### Computed mean nearest-neighbour distance and density of states near the Fermi level for a set of crystals that contain lead

Below we give the mean nearest-neighbour distance and density of states near the Fermi level for 10 crystals that contain lead, as calculated with PW91 in GPAW.

```
crystal      structure  mean nearest-neighbour distance (Å)  DOS within 0.2 eV of the Fermi level (states/eV per atom)
VPb3             Pm-3n                               3.1011                                                        0.8
LaPb2           P6/mmm                               3.3449                                                        0.7
SiPb         CsCl type                               3.1528                                                        0.6
YPb3        Cu3Au type                               3.4530                                                        0.6
PbTe         CsCl type                               3.4498                                                        0.6
SiPb             I-4m2                               2.9013                                                        0.5
Li3Pb            Fm-3m                               2.9015                                                        0.3
Si2SnPb5          P3m1                               2.7471                                                        0.3
SiPb       zinc blende                               2.7151                                                        0.1
Mg2Pb     antifluorite                               2.9848                                                        0.1
```

The density of states near the Fermi level and the mean nearest-neighbour distance follow a common trend: where the density of states near the Fermi level is higher, the mean nearest-neighbour distance is usually larger too. Compared with YPb3, VPb3 has a higher density of states near the Fermi level (0.8 states/eV per atom against 0.6 states/eV per atom), yet a smaller mean nearest-neighbour distance (3.1011 Å against 3.4530 Å), contrary to the trend.